Density of states near the Fermi level, energy above the bulk and work function of selected sheets that contain niobium

We report the density of states near the Fermi level, energy above the bulk and work function of 10 sheets that contain niobium. All values were obtained from PBE+D3(BJ) calculations performed with GPAW.

| crystal | form | DOS within 0.2 eV of the Fermi level (states/eV per atom) | energy above the bulk (J/m²) | work function (eV) |
|---|---|---|---|---|
| ScNbS4 | 2 layers | 0.107 | 0.510 | 6.110 |
| TaNbPdS6 | 2 layers | 0.156 | 0.540 | 5.593 |
| Nb2SnS6 | single layer | 0.238 | 0.519 | 5.524 |
| ZrHfNbS6 | 2 layers | 0.342 | 0.494 | 5.452 |
| Nb4FeSe8 | single layer | 0.423 | 0.615 | 5.399 |
| TaNb2Se6 | single layer | 0.657 | 0.648 | 4.944 |
| NbFeTe3 | single layer | 0.386 | 0.557 | 4.747 |
| Nb3Cl8 | 3 layers | 0.467 | 0.297 | 4.607 |
| NbSbTe4 | 2 layers | 0.540 | 0.546 | 4.360 |
| NbBiCl | single layer | 0.549 | 0.469 | 3.770 |

The highest energy above the bulk in the table, 0.648 J/m², belongs to TaNb2Se6, and the lowest, 0.297 J/m², to Nb3Cl8. The energy above the bulk and the density of states near the Fermi level do not appear to be correlated in any systematic way for these crystals. TaNbPdS6 and NbSbTe4 are almost identical in energy above the bulk, with 0.540 J/m² and 0.546 J/m², but differ markedly in density of states near the Fermi level: 0.156 states/eV per atom against 0.540 states/eV per atom.